We report the density of states near the Fermi level and degree of spin polarisation near the Fermi level of 17 crystals of three elements, calculated at the RPBE level with Quantum ESPRESSO 7.5. Before the present calculations, each structure was relaxed with PBE.

| crystal | DOS within 0.2 eV of the Fermi level (states/eV per atom) | degree of spin polarisation (%) |
|---|---|---|
| Mn2ZnPd (P4/mmm) | 0.6 | 37.1 |
| LiIrF6 (R-3) | 0.8 | 100.0 |
| Mn2Co3Pt3 (P-4m2) | 1.3 | 18.9 |
| MnNiP (P-62m) | 0.7 | 43.5 |
| Mn2ZnAg (P4/mmm) | 0.9 | 65.5 |
| LiRhF6 (R-3) | 0.8 | 100.0 |
| Co2NiRu (P-6m2) | 1.4 | 45.1 |
| MnAgP (P-62m) | 0.7 | 29.5 |
| CrAuTe2 (P-3m1) | 0.4 | 31.9 |
| Fe3Co2Pt (P4/mmm) | 0.7 | 55.3 |
| Mn2ZnCd (P4/mmm) | 0.8 | 60.7 |
| Mn2Co3Ni3 (P-4m2) | 1.4 | 0.4 |
| Mn2NCl (P3m1) | 0.8 | 37.1 |
| Mn2ZnCu (P4/mmm) | 0.9 | 55.7 |
| Mn2ZnAu (P4/mmm) | 0.6 | 41.6 |
| SrRuO3 (cubic perovskite) | 0.4 | 9.3 |
| RuBC (P-6m2) | 0.7 | 8.4 |

Down the group in the series Mn2ZnCu 55.7 %, Mn2ZnAg 65.5 %, Mn2ZnAu 41.6 %, degree of spin polarisation near the Fermi level does not change in one direction throughout. Within this table, density of states near the Fermi level gives little indication of degree of spin polarisation near the Fermi level. A mean degree of spin polarisation near the Fermi level of 20.9 % is found for the 3 crystals that contain ruthenium. The remaining crystals average 48.4 %.